Here we look at 10 hydrogen interstitials. Their defect formation energy, density of states near the Fermi level and maximum shift of a host atom were calculated in the unnamed plane-wave code with r2SCAN, and the table below shows the results.

| crystal | crystal structure | defect | defect formation energy (eV) | DOS within 0.4 eV of the Fermi level (states/eV per atom) | max. shift of a host atom (Å) |
|---|---|---|---|---|---|
| PtTe2 | CdI2 type | H interstitial, cell of 28 atoms | 0.85 | 0.3 | 0.5 |
| CoTe2 | Pnnm | H interstitial, cell of 25 atoms | 1.11 | 0.7 | 0.2 |
| ZrN | rock salt | H interstitial, cell of 33 atoms | 1.38 | 0.3 | 0.1 |
| Nb3Ga | Pm-3n | H interstitial, cell of 33 atoms | -0.33 | 1.1 | 0.1 |
| TiSi | Pnma | H interstitial, cell of 33 atoms | 0.23 | 0.4 | 0.1 |
| ZrReSi | P-62m | H interstitial, cell of 28 atoms | 0.04 | 0.2 | 0.1 |
| TaV2 | cubic Laves | H interstitial, cell of 25 atoms | -0.80 | 1.2 | 0.1 |
| Si3C | Imm2 | H interstitial, cell of 41 atoms | 0.90 | 0.1 | 0.1 |
| Ta8Pt | I4/mmm | H interstitial, cell of 28 atoms | -0.30 | 0.7 | 0.1 |
| TaNbCo6 | P-6m2 | H interstitial, cell of 25 atoms | -0.13 | 0.8 | 0.0 |

On the whole, the density of states near the Fermi level falls as the defect formation energy rises: where the defect formation energy is higher, the density of states near the Fermi level is usually lower. Not every pair follows the trend. Compare the H interstitial in CoTe2 and the H interstitial in ZrReSi: the defect formation energy is 1.11 eV for the H interstitial in CoTe2 and 0.04 eV for the H interstitial in ZrReSi, while the density of states near the Fermi level is 0.7 states/eV per atom and 0.2 states/eV per atom, so here the density of states near the Fermi level is higher for the crystal whose defect formation energy is higher.

All defects here are neutral, and their energies refer to atoms exchanged with the pure elements.